**Computed maximum zone-centre phonon frequency without LO shift, elastic constant C13 and transverse speed of sound for crystals that contain gold**

We ran EAM calculations in LAMMPS for 14 crystals that contain gold. The table shows the resulting maximum zone-centre phonon frequency without LO shift, elastic constant C13 and transverse speed of sound.

| crystal | structure | max. phonon at Γ, no LO shift (cm⁻¹) | C13 (GPa) | transverse speed of sound (km/s) |
|---|---|---|---|---|
| Co5Ag6Au | P3m1 | 275.6 | 96.40 | 2.059 |
| FeAuPt2 | P4/mmm | 196.6 | 220.37 | 1.873 |
| Ag6AuPd | P4/mmm | 179.5 | 99.87 | 1.728 |
| FeNi2Au | R-3m | 268.3 | 94.70 | 1.720 |
| Co2Au3 | R-3m | 215.2 | 133.18 | 1.659 |
| Cu7Au | P-6m2 | 238.6 | 73.93 | 1.624 |
| Ag4Au | R-3m | 163.7 | 75.52 | 1.599 |
| Cu6Au | R-3m | 262.8 | 95.15 | 1.540 |
| Ag3Au2 | R-3m | 156.1 | 84.96 | 1.529 |
| Cu2AgAu | P4/mmm | 208.8 | 123.34 | 1.514 |
| Ag2Au5 | R-3m | 149.3 | 113.19 | 1.352 |
| Ag2Au7 | P-31m | 149.9 | 121.60 | 1.326 |
| AgAu4 | R-3m | 141.3 | 118.62 | 1.299 |
| Ag6Au7 | R-3m | 179.7 | 93.51 | 1.258 |

In this set, the maximum zone-centre phonon frequency without LO shift does not follow the elastic constant C13 in any clear way. Compare FeNi2Au and Ag6Au7. Their elastic constant C13 is almost the same, 94.70 GPa and 93.51 GPa, but the maximum zone-centre phonon frequency without LO shift differs: 268.3 cm⁻¹ against 179.7 cm⁻¹.